The following table gives calculated ionisation energy and mean nearest-neighbour distance for 8 sheets that contain titanium. The calculations used PBE+D3(BJ) and were carried out with VASP.

```
crystal                       form  ionisation energy (eV)  mean nearest-neighbour distance (Å)
Hf2TiSe6              single layer                   5.248                               2.6102
TiSe2      turned 180°, Se over Ti                   5.922                               2.5449
TiIrBr6               single layer                   4.821                               2.5179
HfTiSe2S2             single layer                   5.461                               2.4963
Hf3TiS8               single layer                   6.181                               2.4858
TiSeS                     2 layers                   6.155                               2.4691
HfTiS4                single layer                   6.005                               2.4546
TiS2                      3 layers                   6.251                               2.4102
```

- Of the crystals listed, Hf2TiSe6 has the largest mean nearest-neighbour distance (2.6102 Å) and TiS2 the smallest (2.4102 Å).
- The ionisation energy and the mean nearest-neighbour distance broadly move in opposite directions: where the ionisation energy is higher, the mean nearest-neighbour distance is usually smaller.
- Hf3TiS8 and HfTiS4 run against the tendency: with an ionisation energy of 6.181 eV against 6.005 eV, Hf3TiS8 has the higher ionisation energy, whereas its mean nearest-neighbour distance, 2.4858 Å against 2.4546 Å, is larger.